The table below lists the maximum atomic spin moment and density of states near the Fermi level of 14 films with (001) faces, all calculated with WC in FLEUR. Before these calculations, all structures were relaxed with PBEsol.

| crystal | crystal structure | film | max. spin moment of an atom (μB) | DOS within 0.2 eV of the Fermi level (states/eV per atom) |
|---|---|---|---|---|
| GdY2P3(001) | – | 8 Å, Y at the surface | 6.951 | 0.1 |
| HoBi(001) | rock salt | 6.3 Å | 3.608 | 9.0 |
| Fe(001) | bcc | 8.4 Å | 2.893 | 1.4 |
| MnFe2Ni3(001) | P2/m | 6.1 Å | 2.807 | 1.2 |
| AlIn2Fe4(001) | – | 10 Å, In at the surface | 2.282 | 0.7 |
| MnFe2(001) | Fmmm | 17.9 Å | 2.172 | 1.2 |
| Co(001) | fcc | 19.0 Å | 1.859 | 1.2 |
| Co2Rh(001) | – | 12 Å, Co at the surface | 1.791 | 1.5 |
| Co4Rh3Ru2(001) | – | 12 Å, Ru at the surface | 1.719 | 1.5 |
| CrB(001) | Cmcm | 8.7 Å | 1.211 | 0.7 |
| TiVSi(001) | – | 7 Å, V at the surface | 1.032 | 1.2 |
| Ni(001) | fcc | 6.9 Å | 0.734 | 1.8 |
| Ni2Au5Pd3(001) | – | 12 Å, Ni at the surface | 0.683 | 1.1 |
| TiAu2(001) | I4/mmm | 4.2 Å | 0.322 | 1.3 |

Looking at the maximum atomic spin moment, the values span from 0.322 μB for TiAu2(001) to 6.951 μB for GdY2P3(001). In this table the density of states near the Fermi level and the maximum atomic spin moment show no clear relation to each other.